Using the unnamed code, the longitudinal speed of sound, transverse speed of sound and Poisson's ratio of the 12 crystals that contain oxygen collected in this table were computed with PBE+D3(BJ).

| crystal | longitudinal speed of sound (km/s) | transverse speed of sound (km/s) | Poisson's ratio |
|---|---|---|---|
| Mg2SiSnO6 (R3) | 7.794 | 4.460 | 0.2566 |
| SiPbO3 (Cmcm) | 5.253 | 3.016 | 0.2542 |
| ZnO (zinc blende) | 5.776 | 2.617 | 0.3708 |
| ZnCdSn2O6 (R3) | 5.341 | 2.493 | 0.3608 |
| ZnO (P4_2/mnm) | 5.603 | 2.458 | 0.3809 |
| YBiS2O (P4/nmm) | 4.375 | 2.313 | 0.3059 |
| MgSnO2 (Pm) | 3.899 | 2.155 | 0.2803 |
| ZnSnO2 (Pm) | 3.578 | 1.764 | 0.3395 |
| SnSb2O6 (R3) | 3.525 | 1.750 | 0.3364 |
| Cd2Bi2BrClO4 (Pm) | 3.138 | 1.598 | 0.3249 |
| CsRb5O6 (Imm2) | 3.153 | 1.555 | 0.3392 |
| CdBiBrO2 (P2_1/m) | 3.097 | 1.552 | 0.3322 |

In most cases, a higher transverse speed of sound goes together with a higher longitudinal speed of sound. Compared with ZnO (P4_2/mnm), SiPbO3 has a higher transverse speed of sound (3.016 km/s vs. 2.458 km/s) and still a lower longitudinal speed of sound (5.253 km/s vs. 5.603 km/s), contrary to the trend. Across the table, the longitudinal speed of sound ranges from 3.097 km/s for CdBiBrO2 to 7.794 km/s for Mg2SiSnO6. Averaged over the 3 entries that contain bismuth, the longitudinal speed of sound is 3.537 km/s, whereas the remaining crystals average 4.880 km/s.